For a first look at films with (001) faces, the table shows the work function and mean nearest-neighbour distance of 11 of them, as calculated with PBE in VASP 6.6.1.

```
crystal           crystal structure                     film  work function (eV)  mean nearest-neighbour distance (Å)
Sn(001)                        Cmce                   12.9 Å               4.004                                3.128
Mo(001)                         bcc                   12.6 Å               3.823                                2.661
TiTa2Si4Ge2(001)               C222                   20.1 Å               4.178                                2.595
Cu2As(001)                   P4/nmm                   17.8 Å               4.746                                2.527
Al4Ni3(001)                    C2/m                    4.6 Å               4.391                                2.375
Co3RuSi4(001)                     –   9 Å, Ru at the surface               4.410                                2.322
NiSi(001)                         –  11 Å, Si at the surface               4.464                                2.285
HfC(001)                  rock salt                    9.3 Å               3.982                                2.273
TaC(001)                  rock salt                    9.0 Å               3.528                                2.140
SnO2(001)                  I4_1/amd                   15.6 Å               6.361                                2.089
TiN(001)                  rock salt                   10.6 Å               2.918                                2.079
```

The largest mean nearest-neighbour distance belongs to Sn(001) (3.128 Å), and the smallest to TiN(001) (2.079 Å). For this set of crystals, there is no clear link between the work function and the mean nearest-neighbour distance. For Sn(001), the work function is 4.004 eV and the mean nearest-neighbour distance is 3.128 Å. For HfC(001), the work function is close at 3.982 eV, but the mean nearest-neighbour distance is clearly different at 2.273 Å.